The table lists 12 crystals that contain arsenic with their effective electron mass and density. We calculate all values with SCAN in VASP.

```
crystal       structure  electron mass (mₑ)  density (g/cm³)
Au3AsSe3            R3c                 0.3              9.0
KSnAs            P6_3mc                 0.1              4.1
SrNbAsO6           P312                 0.7              4.8
AlIn4AsP4          Imm2                 0.1              4.6
AlAuAsI             R3m                 0.1              6.5
AlInAsP            P3m1                 0.1              4.3
Mg6Sb3As           R-3m                 0.3              3.6
BaHfAs2O8         P-3m1                 0.5              5.1
Al3Sb2As          I-4m2                 0.2              4.1
MgCdGe2As4          I-4                 0.1              4.9
AlAs        zinc blende                 0.3              3.7
Al6Sb3As2P           Cm                 0.1              3.8
```

The density of Au3AsSe3 is 9.0 g/cm³. This is the highest value here. The lowest value belongs to Mg6Sb3As, at 3.6 g/cm³. The effective electron mass neither rises nor falls in any clear way with the density here. The mean density is 3.8 g/cm³ for the 3 crystals that contain antimony and 5.2 g/cm³ for all others.